# Degree of spin polarisation near the Fermi level, formation energy and Fermi velocity for crystals that contain cobalt

Calculated values of degree of spin polarisation near the Fermi level, formation energy and Fermi velocity follow for 9 crystals that contain cobalt. Method: PBEsol. Program: VASP. Mean atomic mass is not a calculated result. It follows from the formula.

| crystal | degree of spin polarisation (%) | mean atomic mass (u) | formation energy (eV/atom) | mean Fermi velocity (×10⁵ m/s) |
|---|---|---|---|---|
| CoAu2Sn (Heusler) | 62.17 | 142.9 | 0.208 | 2.64 |
| MnCo2Pt (Pmmm) | 3.45 | 92.0 | 0.021 | 2.21 |
| CoNiMo (I4mm) | 24.69 | 71.2 | 0.050 | 2.85 |
| Ti2CoMo (P4/mmm) | 4.28 | 62.7 | −0.262 | 2.77 |
| AlCo2Mo (P4/mmm) | 7.50 | 60.2 | −0.156 | 2.41 |
| FeCo2Ni (Pmmm) | 67.95 | 58.1 | 0.029 | 2.57 |
| CrAlCo2 (Heusler) | 99.45 | 49.2 | −0.235 | 1.27 |
| MgCo (WC type) | 64.35 | 41.6 | 0.351 | 2.43 |
| ZnCoO2 (P-6m2) | 90.51 | 39.1 | −0.963 | 1.50 |

On the whole, the mean atomic mass is lower where the degree of spin polarisation near the Fermi level is higher. CoAu2Sn and Ti2CoMo are an exception. The degree of spin polarisation near the Fermi level of CoAu2Sn, 62.17 %, exceeds that of Ti2CoMo, 4.28 %, yet the mean atomic mass of CoAu2Sn is higher: 142.9 u against 62.7 u.